Computed shear modulus, elastic constant C11 and elastic constant C44 for crystals of two elements

This table holds shear modulus, elastic constant C11 and elastic constant C44 for 14 crystals of two elements, all calculated in SevenNet 0.13.0 at the SevenNet-l3i5 level.

| crystal | structure | shear modulus (GPa) | C11 (GPa) | C44 (GPa) |
|---|---|---|---|---|
| Si7C | P-43m | 42 | 144 | 54.1 |
| Sn3N4 | P31c | 42 | 166 | 39.2 |
| LaSe | rock salt | 29 | 182 | 11.8 |
| CuAu3 | Cu3Au type | 23 | 160 | 27.7 |
| K3Bi | Fm-3m | 5 | 13 | 11.5 |
| Pd3Rh | Cu3Au type | 60 | 221 | 91.3 |
| NbIr3 | Cu3Au type | 108 | 424 | 126.3 |
| InC | rock salt | 16 | 127 | 48.5 |
| Al2Au | antifluorite | 21 | 124 | 25.2 |
| SiO2 | P4_12_12 | 41 | 57 | 71.7 |
| Cu2S | antifluorite | 13 | 113 | 23.4 |
| Ge3As4 | P31c | 11 | 48 | 9.1 |
| Cu5As | R32 | 24 | 160 | 24.7 |
| VMn | CsCl type | 49 | 298 | 49.8 |

At the top of the shear modulus range is NbIr3 with 108 GPa. At the bottom is K3Bi with 5 GPa. Elastic constant C11 and shear modulus tend to rise together: where elastic constant C11 is higher, shear modulus is usually higher. CuAu3 and SiO2 go against this tendency. CuAu3 has the higher elastic constant C11 (160 GPa against 57 GPa), yet its shear modulus is lower: 23 GPa against 41 GPa. The same break in the trend shows for LaSe and Si7C. The elastic constant C11 of LaSe is higher, 182 GPa against 144 GPa, while its shear modulus (29 GPa) is lower than that of Si7C (42 GPa).